## Calculated lattice parameter c, Young's modulus and lattice parameter b for crystals of space group Pmmm that contain tungsten

This memo reports lattice parameter c, Young's modulus and lattice parameter b for 6 crystals of space group Pmmm that contain tungsten. All values come from PBEsol calculations in VASP.

\begin{tabular}{lrrr}
\hline
crystal & c (Å) & Young's modulus (GPa) & b (Å) \\
\hline
CoNiW2 & 5.27 & 344 & 3.693 \\
TiTaW2 & 4.53 & 187 & 4.486 \\
TaNbW2 & 4.55 & 222 & 4.527 \\
CoIrRuW & 3.82 & 512 & 3.735 \\
Ru3W & 5.44 & 434 & 3.783 \\
TaW2Mo & 4.50 & 335 & 4.476 \\
\hline
\end{tabular}

CoIrRuW tops the table in Young's modulus with 512 GPa. TiTaW2 sits at the bottom with 187 GPa. Crystals with a higher Young's modulus mostly have a smaller lattice parameter b. Compare TaNbW2 and TiTaW2. The Young's modulus of TaNbW2 is higher, 222 GPa against 187 GPa, yet its lattice parameter b of 4.527 Å is larger than the 4.486 Å of TiTaW2.